For 10 films that contain zinc, the mean nearest-neighbour distance, ionisation energy and minimum direct gap given here were calculated with PBE, using VASP 6.6.1.

| crystal | crystal structure | film | mean nearest-neighbour distance (Å) | ionisation energy (eV) | minimum direct gap (eV) |
|---|---|---|---|---|---|
| Li5Zn7Cu2P7(110) | – | 14 Å, Cu at the surface | 2.439 | 4.68 | 0.58 |
| Zn2CdO3(11-20) | P3m1 | 10.1 Å | 1.988 | 5.74 | 0.79 |
| Zn3Cd2Te3Se2(11-20) | R3m | 8.7 Å | 2.578 | 5.45 | 1.48 |
| Zn4HgTeSe4(100) | Imm2 | 4.2 Å | 2.451 | 5.46 | 1.66 |
| MgZn3Te2S2(11-20) | P3m1 | 10.4 Å | 2.450 | 5.29 | 1.71 |
| Zn2TeSe(11-20) | P3m1 | 8.4 Å | 2.484 | 5.54 | 1.84 |
| Zn2CdSe3(11-20) | P3m1 | 4.2 Å | 2.439 | 5.83 | 2.16 |
| Mg2ZnCdS4(11-20) | P3m1 | 6.0 Å | 2.383 | 6.17 | 2.65 |
| Zn3Be3Se2S4(010) | Cm | 16.8 Å | 2.169 | 6.06 | 2.88 |
| Zn2SeS(11-20) | P3m1 | 3.9 Å | 2.304 | 6.15 | 2.90 |

In general, a higher ionisation energy goes together with a larger minimum direct gap in this set, although the relation is not strict. One departure from this pattern concerns Zn2CdO3(11-20) and MgZn3Te2S2(11-20). The ionisation energy of Zn2CdO3(11-20) is higher (5.74 eV against 5.29 eV), while its minimum direct gap is smaller (0.79 eV against 1.71 eV). Among the crystals listed, Mg2ZnCdS4(11-20) has the highest ionisation energy, at 6.17 eV, and Li5Zn7Cu2P7(110) the lowest, at 4.68 eV.